Crystals of three elements compared by longitudinal speed of sound, elastic constant C12 and minimum optical phonon frequency

Here we compare 10 crystals of three elements by their longitudinal speed of sound, elastic constant C12 and minimum optical phonon frequency. All values come from calculations with PET-OMat-S in UPET.

```
crystal           longitudinal speed of sound (km/s)  C12 (GPa)  min. optical phonon at Γ (cm⁻¹)
PdPt3Bi8 (R-3)                                 2.708      53.98                               17
Ga4InAs5 (R3m)                                 4.431      32.99                               35
GaIn2Sb3 (I-4m2)                               3.429      15.52                               36
Zn4HgTe5 (I-4)                                 3.352      27.72                               39
Hf2Nb2N3 (R3m)                                 5.691     136.05                               62
Al5RhW2 (P4/mmm)                               5.474     157.11                               73
Hf3RuN4 (R-3m)                                 6.012     164.52                               84
NbRuB (P-62m)                                  6.737     153.87                              156
InAlN2 (R-3m)                                  7.256     126.17                              175
HfTiN2 (P4/mmm)                                6.769     208.62                              196
```

- The minimum optical phonon frequency ranges from 17 cm⁻¹ for PdPt3Bi8 to 196 cm⁻¹ for HfTiN2.
- The minimum optical phonon frequency and the longitudinal speed of sound tend to rise together: a higher minimum optical phonon frequency usually comes with a higher longitudinal speed of sound.
- Compare Zn4HgTe5 with Ga4InAs5: the minimum optical phonon frequency is 39 cm⁻¹ for Zn4HgTe5 and 35 cm⁻¹ for Ga4InAs5, while the longitudinal speed of sound is 3.352 km/s and 4.431 km/s. So the crystal with the higher minimum optical phonon frequency here has the lower longitudinal speed of sound.
- If we average over the 4 crystals that contain nitrogen, we obtain a minimum optical phonon frequency of 129 cm⁻¹. The remaining crystals give 59 cm⁻¹.